Below you'll find band gaps for 10 crystals that contain germanium. These are calculated values. I used VASP with evGW0@r2SCAN. I didn't relax the structures with the method used here. They had been relaxed with r2SCAN beforehand. The mean atomic mass column comes straight from the formula, not from the calculations.

| crystal | structure | band gap (eV) | mean atomic mass (u) |
|---|---|---|---|
| TaIrGe | half-Heusler | 1.3 | 148.60 |
| Cu4SiGeS6 | P1 | 1.3 | 45.60 |
| TiGe3O8 | P-4m2 | 7.4 | 32.81 |
| BeGeAs2 | I-42d | 1.4 | 57.87 |
| Ag4SiGeS6 | P1 | 2.1 | 60.38 |
| ZrTiGe2O8 | Immm | 3.5 | 34.36 |
| ZnGeAs2 | I-42d | 1.2 | 71.96 |
| Li4SiGeS6 | P1 | 4.9 | 26.74 |
| HfGeO4 | Cmmm | 3.9 | 52.52 |
| Ge2PN3 | P2_1 | 1.8 | 36.38 |

Crystals with a higher mean atomic mass mostly have a smaller band gap. It's a tendency, not a rule. Compare Ag4SiGeS6 with Cu4SiGeS6. Ag4SiGeS6 has a higher mean atomic mass (60.38 u against 45.60 u). Its band gap, though, is larger: 2.1 eV against 1.3 eV. Of all these crystals, TiGe3O8 has the largest band gap and ZnGeAs2 the smallest. The values are 7.4 eV and 1.2 eV. I split the table. The 3 crystals that contain oxygen average 4.9 eV in band gap. The remaining ones average 2.0 eV.